The table lists the mean nearest-neighbour distance and band gap of 7 crystals with the half-Heusler structure, calculated with rev-vdW-DF2 in CP2K 2026.2.

```
crystal	mean nearest-neighbour distance (Å)	band gap (eV)
VRuSi	2.47	0.00
TiPdSi	2.54	0.85
TiNiSn	2.58	0.48
TiPtGe	2.59	0.94
HfPdSi	2.62	0.73
ZrPdSi	2.64	0.82
ScAuSn	2.81	0.21
```

ScAuSn has the largest mean nearest-neighbour distance in the table, 2.81 Å, and VRuSi has the smallest, 2.47 Å. In this table, the mean nearest-neighbour distance and the band gap show no clear relation. TiNiSn and TiPtGe have nearly the same mean nearest-neighbour distance (2.58 Å and 2.59 Å) but clearly different band gaps (0.48 eV and 0.94 eV).